For 16 tin-doped crystals, the table gives the substitution energy, change in volume per atom and distance to the site's neighbours as calculated with PET-MAD-S 1.6 in UPET.

\begin{tabular}{lrrrrr}
\hline
crystal & crystal structure & defect & substitution energy (eV) & change in volume (\%) & mean distance to neighbours (Å) \\
\hline
Au5Sb & R32 & Sn-doped, cell of 24 atoms & -0.514 & -0.472 & 2.97 \\
Cu & fcc & Sn-doped, cell of 27 atoms & 0.589 & 3.671 & 2.63 \\
Al2GaIn3Sb6 & P-4m2 & Sn-doped, cell of 24 atoms & 0.623 & 0.370 & 2.84 \\
Si5Ge & C2/m & Sn-doped, cell of 24 atoms & 0.642 & 2.121 & 2.53 \\
ZrAl2Ga & I4/mmm & Sn-doped, cell of 36 atoms & 0.643 & 1.069 & 2.98 \\
Mg4Ag3Au & Im-3m & Sn-doped, cell of 32 atoms & 0.658 & 1.045 & 2.93 \\
Ta2NbWMo2 & Cmm2 & Sn-doped, cell of 24 atoms & 0.660 & 0.540 & 2.83 \\
GaInSbAs & R3m & Sn-doped, +1.5\% biaxial strain in the (0001) plane, cell of 28 atoms & 0.713 & 0.640 & 2.68 \\
GaSb & zinc blende & Sn-doped, cell of 32 atoms & 0.739 & 0.004 & 2.60 \\
Al2InAsP2 & Imm2 & Sn-doped, cell of 30 atoms & 0.754 & 0.150 & 2.57 \\
Ag3AsO4 & P-43n & Sn-doped, cell of 32 atoms & 1.040 & 0.439 & 1.96 \\
GaInCu2O4 & P-3m1 & Sn-doped, cell of 32 atoms & 1.611 & 2.893 & 2.12 \\
WMoSi3Ge & P4mm & Sn-doped, cell of 24 atoms & 1.933 & 3.115 & 2.74 \\
Sc3In2N5 & C2/m & Sn-doped, cell of 30 atoms & 4.877 & 0.573 & 2.23 \\
TaNb3N4 & P-6m2 & Sn-doped, cell of 24 atoms & 4.991 & 1.986 & 2.39 \\
ZnAl2O4 & spinel & Sn-doped, cell of 28 atoms & 6.094 & 4.217 & 2.07 \\
\hline
\end{tabular}

The distance to the site's neighbours mostly decreases as the substitution energy increases: a higher substitution energy usually comes with a smaller distance to the site's neighbours. Sn-doped WMoSi3Ge departs from this trend: its substitution energy is higher than that of Sn-doped Si5Ge (1.933 eV against 0.642 eV), yet its distance to the site's neighbours is larger (2.74 Å against 2.53 Å). Of all crystals listed, Sn-doped ZnAl2O4 shows the highest substitution energy, at 6.094 eV, while Sn-doped Au5Sb shows the lowest, at -0.514 eV.

We consider neutral defects only, and the energies assume atoms exchanged with the pure elements.